The table below lists ionisation energy, electron affinity, mean nearest-neighbour distance and band gap for 13 films that contain mercury. All values were calculated at the PBE level with Quantum ESPRESSO 7.5.

| crystal | crystal structure | film | ionisation energy (eV) | electron affinity (eV) | mean nearest-neighbour distance (Å) | band gap (eV) |
|---|---|---|---|---|---|---|
| HgSe(110) | zinc blende | 6.6 Å | 5.335 | 4.70 | 2.6532 | 0.639 |
| Zn2CdHgS4(11-20) | P3m1 | 10.0 Å | 5.871 | 4.41 | 2.3896 | 1.457 |
| Cd4HgTe5(100) | Imm2 | 7.0 Å | 5.206 | 3.94 | 2.8236 | 1.264 |
| HgTe(110) | – | 14 Å, Te at the surface | 4.906 | 4.66 | 2.8274 | 0.248 |
| HgCdSe2(11-20) | P3m1 | 8.8 Å | 5.670 | 4.61 | 2.6348 | 1.055 |
| CdHg4Se5(100) | I-4m2 | 6.6 Å | 5.332 | 4.65 | 2.6504 | 0.682 |
| Cs2HgO2(110) | I4/mmm | 12.8 Å | 3.582 | 1.47 | 2.3424 | 2.111 |
| HgGeAsN(11-20) | P3m1 | 7.7 Å | 5.182 | 4.25 | 2.0630 | 0.937 |
| CdHgS2(100) | Pmn2_1 | 8.5 Å | 5.912 | 4.60 | 2.5106 | 1.313 |
| Na6HgPb2O6(110) | – | 7 Å, Pb at the surface | 4.362 | 2.98 | 2.2064 | 1.378 |
| BeCdHgTe3(11-20) | P3m1 | 8.9 Å | 5.207 | 3.98 | 2.6224 | 1.229 |
| ZnHg2Te3(010) | Imm2 | 20.6 Å | 4.971 | 4.69 | 2.7413 | 0.285 |
| Na6Ca2HgO6(110) | – | 7 Å, Ca at the surface | 2.482 | 1.79 | 2.1698 | 0.691 |

There is a tendency for the band gap to be smaller in crystals whose electron affinity is larger, with some exceptions. A counterexample is Zn2CdHgS4(11-20) against Na6Ca2HgO6(110): its electron affinity is larger (4.41 eV against 1.79 eV), but its band gap of 1.457 eV is larger than the 0.691 eV of Na6Ca2HgO6(110). Of the crystals listed, Cs2HgO2(110) has the largest band gap, at 2.111 eV, and HgTe(110) the smallest, at 0.248 eV.